Computed volumes per atom: crystals that contain phosphorus

The chgnet package calculations with CHGNet 0.3.0 give the volumes per atom listed here for 17 crystals that contain phosphorus. The mean atomic mass is not a calculated result. It follows from the formula.

| crystal | structure | volume per atom (Å³) | mean atomic mass (u) |
|---|---|---|---|
| AlGa2InP4 | I-42m | 21.851 | 50.6 |
| AlPO4 | P3_121 | 13.946 | 20.3 |
| Al3As2P | Imm2 | 22.464 | 43.6 |
| Al2GaP3 | P3m1 | 20.872 | 36.1 |
| AlBP2 | P-4m2 | 16.014 | 24.9 |
| AlIn3P4 | Cm | 24.517 | 61.9 |
| GaPO4 | P3_121 | 13.890 | 27.4 |
| InP | Pa-3 | 23.969 | 72.9 |
| ZnGeAsP | P-4 | 22.142 | 61.0 |
| Ga8As5P3 | P2 | 22.507 | 64.1 |
| Nb6AsP5 | C2 | 16.431 | 65.6 |
| Ba3P4 | Fdd2 | 31.179 | 76.6 |
| NaMnPO4 | Pnma | 12.363 | 24.7 |
| LaZnPO | P4/nmm | 19.257 | 62.8 |
| YCd4PO4 | P4/mmm | 16.770 | 63.4 |
| AlBP2 | Pm | 15.722 | 24.9 |
| ZnP2O6 | Cc | 14.035 | 24.8 |

Volume per atom ranges from 12.363 Å³ for NaMnPO4 to 31.179 Å³ for Ba3P4. A larger volume per atom is mostly found in crystals whose mean atomic mass is higher. Compare Nb6AsP5 and Al3As2P: the mean atomic mass is higher for Nb6AsP5 (65.6 u, against 43.6 u), but the volume per atom is smaller (16.431 Å³, against 22.464 Å³). Averaged over the 6 crystals that contain oxygen, the volume per atom is 15.043 Å³. The remaining crystals average 21.606 Å³.